### Calculated formation energy, degree of spin polarisation near the Fermi level and net spin moment per atom of crystals that contain arsenic

So far, 6 crystals that contain arsenic have been calculated with PBEsol in GPAW 26.7.0, and their formation energy, degree of spin polarisation near the Fermi level and net spin moment per atom are listed in the table.

| crystal | structure | formation energy (eV/atom) | degree of spin polarisation (%) | net moment per atom (μB) |
|---|---|---|---|---|
| Mg3V2As3 | R32 | -0.072 | 9.3 | 0.553 |
| CePdAs | P6_3/mmc | -1.083 | 89.2 | 0.329 |
| Sr2VAsO6 | P4/mmm | -2.362 | 63.2 | 0.091 |
| FeNiAs | P-62m | -0.172 | 60.4 | 0.456 |
| KMnFeAs2 | Cmme | -0.295 | 42.7 | 0.538 |
| MnCuAs | Pmm2 | 0.004 | 10.8 | 0.925 |

- Looking across the table, net spin moment per atom and formation energy tend to rise together, although the trend is not strict.
- The trend does not hold for KMnFeAs2 and FeNiAs. Although KMnFeAs2 has the larger net spin moment per atom (0.538 μB against 0.456 μB), its formation energy is lower: -0.295 eV/atom against -0.172 eV/atom.
- For formation energy, the range runs from -2.362 eV/atom for Sr2VAsO6 up to 0.004 eV/atom for MnCuAs.